**The defect formation energy, maximum shift of a host atom and outward shift of the neighbours of nickel vacancies**

I ran PET-OMat-S calculations in UPET 0.3.1 for 8 nickel vacancies, and the table below gives the defect formation energy, maximum shift of a host atom and outward shift of the neighbours that came out of them.

```
crystal       crystal structure                                                                               defect  defect formation energy (eV)  max. shift of a host atom (Å)  mean outward shift of neighbours (Å)
ZnNi2Ge                 Heusler                                                         Ni vacancy, cell of 31 atoms                         0.235                          0.153                                -0.086
NiRhAs                   P4/nmm                                                         Ni vacancy, cell of 23 atoms                         0.369                          0.065                                -0.041
FeNi4Pd2Pt                 Pmm2  Ni vacancy (site 2 of 4), −0.5% biaxial strain in the (010) plane, cell of 31 atoms                         1.226                          0.052                                -0.011
NiAs2                      C2/c                                                         Ni vacancy, cell of 29 atoms                         1.246                          0.179                                -0.080
Ni                         R-3m                                           Ni vacancy (site 1 of 2), cell of 26 atoms                         1.467                          0.033                                -0.029
CoNiCu                     P3m1                                                         Ni vacancy, cell of 26 atoms                         1.615                          0.043                                -0.026
NiAsSe                    P2_13                                                         Ni vacancy, cell of 23 atoms                         1.658                          0.056                                -0.011
Ti2TaAl11Ni2               P4mm                                         Ni vacancy (next to 12 Al), cell of 31 atoms                         2.144                          0.105                                 0.019
```

The outward shift of the neighbours and the defect formation energy broadly go together here, so that a larger outward shift of the neighbours usually comes with a higher defect formation energy. Not every pair fits, though. The Ni vacancy in FeNi4Pd2Pt has an outward shift of the neighbours of -0.011 Å and the Ni vacancy in Ni one of -0.029 Å, so the Ni vacancy in FeNi4Pd2Pt is the one with the larger outward shift of the neighbours, and still its defect formation energy of 1.226 eV is lower than the 1.467 eV of the Ni vacancy in Ni. The defects are all neutral, and their energies refer to atoms exchanged with the pure elements.